**A table of density, mean nearest-neighbour distance and formation energy for crystals of two elements**

This table collects calculated values for 9 crystals of two elements. The properties shown are density, mean nearest-neighbour distance and formation energy, and every value comes from HSE06 calculations in the unnamed plane-wave code.

```
crystal  structure  density (g/cm³)  mean nearest-neighbour distance (Å)  formation energy (eV/atom)
Ga2O3         R-3c             6.47                                 1.92                       -1.93
SrO2          Cmcm             3.81                                 1.82                       -1.89
NbAs        I4_1md             8.08                                 2.61                       -0.87
VB2         P6/mmm             5.27                                 1.90                       -0.81
Al4C3         R-3m             2.99                                 1.96                       -0.20
Al3Cu2       P-3m1             4.67                                 2.47                       -0.17
Au8Sn       I4/mmm            17.24                                 2.92                       -0.01
TaV6        I4/mmm             8.36                                 2.58                        0.01
CuSn2       I4/mcm             7.92                                 2.85                        0.07
```

- The mean nearest-neighbour distance and the density tend to go together here. In most cases, a crystal whose mean nearest-neighbour distance is larger also has a density that is higher, although there can be exceptions.
- We can see an exception when we compare Al4C3 with VB2. Al4C3 has the larger mean nearest-neighbour distance (1.96 Å against 1.90 Å), and yet its density of 2.99 g/cm³ is lower than the 5.27 g/cm³ of VB2.
- The crystal with the largest mean nearest-neighbour distance is Au8Sn (2.92 Å), and the one with the smallest mean nearest-neighbour distance is SrO2 (1.82 Å).